For 6 crystals of three elements I calculated the band gap and effective hole mass with LDA, using SIESTA 5.4.2, and collected the results in the table below. Before these calculations, the structures had been relaxed with a different method, rev-vdW-DF2. Keep in mind that the mean atomic mass comes from the formula, not from the calculations.

| crystal | structure | mean atomic mass (u) | band gap (eV) | hole mass (mₑ) |
|---|---|---|---|---|
| Ni2BrCl3 | C2/m | 50.61 | 0.335 | 1.1 |
| W2Te3Se | P-3m1 | 138.24 | 0.486 | 0.7 |
| CdNi2Br6 | C2/m | 78.80 | 0.521 | 1.4 |
| Mo2TeSe3 | P3m1 | 92.74 | 0.678 | 1.2 |
| W2Te3Se | C2/m | 138.24 | 0.759 | 1.5 |
| PbC2O4 | P-1 | 42.17 | 2.614 | 1.5 |

On the whole, band gap and effective hole mass rise together here. Where the band gap is larger, the effective hole mass is usually larger as well. For W2Te3Se (P-3m1) and Ni2BrCl3, the band gap is 0.486 eV and 0.335 eV, and the effective hole mass is 0.7 mₑ and 1.1 mₑ. Here the crystal with the larger band gap has the smaller effective hole mass, against the tendency. If you sort by band gap, PbC2O4 comes out on top with 2.614 eV and Ni2BrCl3 at the bottom with 0.335 eV.